Collected here are 8 crystals of space group C2/m together with their density and volume per atom, as calculated in UPET with PET-OMAD-S. The mean atomic mass listed here follows from the formula and is not an outcome of the calculations.

| crystal | density (g/cm³) | volume per atom (Å³) | mean atomic mass (u) |
|---|---|---|---|
| Li2CdSiO4 | 4.710 | 9.6 | 27.3 |
| Al2Ga2GeO8 | 4.878 | 10.3 | 30.3 |
| NaLi3Cr2O8 | 2.851 | 11.5 | 19.7 |
| Rh4Ru3 | 12.642 | 13.4 | 102.1 |
| Ti5Te2Se2 | 6.362 | 18.9 | 72.5 |
| NaLi2Y3S6 | 3.347 | 20.5 | 41.3 |
| Ba3Ge7Pb2 | 6.984 | 26.4 | 111.2 |
| Pb4Te2SeS | 8.236 | 30.1 | 149.4 |

At 30.1 Å³, the volume per atom of Pb4Te2SeS is the largest in the table. At the other end stands Li2CdSiO4, whose volume per atom of 9.6 Å³ is the smallest. Crystals with a larger volume per atom tend to have a higher mean atomic mass as well. Not every pair fits, however. Compared with Rh4Ru3, NaLi2Y3S6 has the larger volume per atom, 20.5 Å³ against 13.4 Å³, and still its mean atomic mass of 41.3 u is lower than the 102.1 u of Rh4Ru3.